### Table of density of states near the Fermi level, lattice parameter a, density and formation energy for crystals of space group P-6m2 that contain selenium

We calculated the density of states near the Fermi level, lattice parameter a, density and formation energy of 9 crystals of space group P-6m2 that contain selenium with rVV10, using the unnamed plane-wave code, and list them in the following table.

| crystal | DOS within 0.2 eV of the Fermi level (states/eV per atom) | a (Å) | density (g/cm³) | formation energy (eV/atom) |
|---|---|---|---|---|
| TaFeSe2S2 | 0.661 | 3.355 | 6.4 | -0.67 |
| TaWSe4 | 0.450 | 3.425 | 8.5 | -0.58 |
| TaCoTe2Se2 | 0.801 | 3.573 | 7.7 | -0.36 |
| FeSbSe2S2 | 0.565 | 3.577 | 5.1 | -0.06 |
| TaMnTe2Se2 | 0.704 | 3.579 | 7.3 | -0.39 |
| KGaSeS | 0.567 | 3.654 | 3.1 | -0.33 |
| CdGeSe2 | 0.495 | 4.231 | 4.5 | -0.17 |
| CdSnSe2 | 0.354 | 4.297 | 4.7 | -0.28 |
| CdPbSe2 | 0.375 | 4.359 | 5.6 | -0.30 |

The highest density in the table belongs to TaWSe4 (8.5 g/cm³), the lowest density to KGaSeS (3.1 g/cm³). A higher density mostly goes with a lower formation energy, though not in every case. Exceptions exist. One is FeSbSe2S2, whose density of 5.1 g/cm³ is higher than the 3.1 g/cm³ of KGaSeS, while its formation energy of -0.06 eV/atom is higher than the -0.33 eV/atom of KGaSeS. In the series CdGeSe2 4.5 g/cm³, CdSnSe2 4.7 g/cm³, CdPbSe2 5.6 g/cm³, one element moves down its group, and the density increases with every step.